Table of minimum direct gap, mean nearest-neighbour distance and electron affinity for films that contain oxygen

In this exercise we look at 10 films that contain oxygen. Their minimum direct gap, mean nearest-neighbour distance and electron affinity were calculated with PBEsol, using the unnamed code, and are listed in the table.

| crystal | crystal structure | film | minimum direct gap (eV) | mean nearest-neighbour distance (Å) | electron affinity (eV) |
|---|---|---|---|---|---|
| SnO2(101) | rutile | 5.3 Å | 0.97 | 2.00 | 6.4 |
| Si6SO11(10-11) | – | 14 Å, S at the surface | 1.26 | 1.65 | 5.2 |
| SiO2(10-11) | – | 14 Å, O at the surface | 2.25 | 1.60 | 4.7 |
| Si6SeO11(10-11) | – | 14 Å, Se at the surface | 1.37 | 1.67 | 4.7 |
| SrSnO3(001) | Pnma | 8.6 Å | 1.33 | 2.11 | 4.6 |
| Mg2ZnCdO4(11-20) | P3m1 | 5.0 Å | 1.73 | 1.94 | 3.9 |
| Li3AlGa2O6(010) | Cm | 4.6 Å | 2.56 | 1.77 | 3.8 |
| RbReO4(001) | I4_1/a | 6.5 Å | 4.36 | 1.93 | 3.1 |
| ThZrTiO6(010) | Cm | 3.9 Å | 3.72 | 1.92 | 3.0 |
| La2ScInO6(010) | P2_1/c | 8.5 Å | 2.69 | 2.13 | 3.0 |

In most cases, a crystal with a larger electron affinity has a smaller minimum direct gap. Compare SiO2(10-11) with SrSnO3(001). The electron affinity of SiO2(10-11) is larger (4.7 eV against 4.6 eV), while its minimum direct gap is larger (2.25 eV against 1.33 eV). The minimum direct gap ranges from 0.97 eV for SnO2(101) to 4.36 eV for RbReO4(001).